Poisson's ratio and estimated Vickers hardness across crystals of two elements

The table below lists the Poisson's ratio and estimated Vickers hardness of 8 crystals of two elements, all calculated with PET-OMAD-S in UPET 0.3.1.

| crystal | structure | Poisson's ratio | estimated Vickers hardness (GPa) |
|---|---|---|---|
| SiSn7 | P-43m | 0.321 | 2.67 |
| AlAs | zinc blende | 0.271 | 5.53 |
| Si7Sn3 | I-4m2 | 0.314 | 4.44 |
| GaAs | zinc blende | 0.254 | 5.68 |
| SnC | wurtzite | 0.245 | 11.58 |
| GeSn3 | P2/m | 0.310 | 2.87 |
| SiSn | P3m1 | 0.292 | 4.18 |
| BSb | zinc blende | 0.211 | 10.72 |

SiSn7 has the highest Poisson's ratio in the table at 0.321, and BSb the lowest at 0.211. There is a rough inverse trend. A higher estimated Vickers hardness usually comes with a lower Poisson's ratio. Si7Sn3 and GeSn3 go against this. Si7Sn3 has the higher estimated Vickers hardness of the two (4.44 GPa against 2.87 GPa), yet its Poisson's ratio is higher: 0.314 against 0.310. Mean Poisson's ratio: 0.296 for the 5 crystals that contain tin, 0.245 for all others.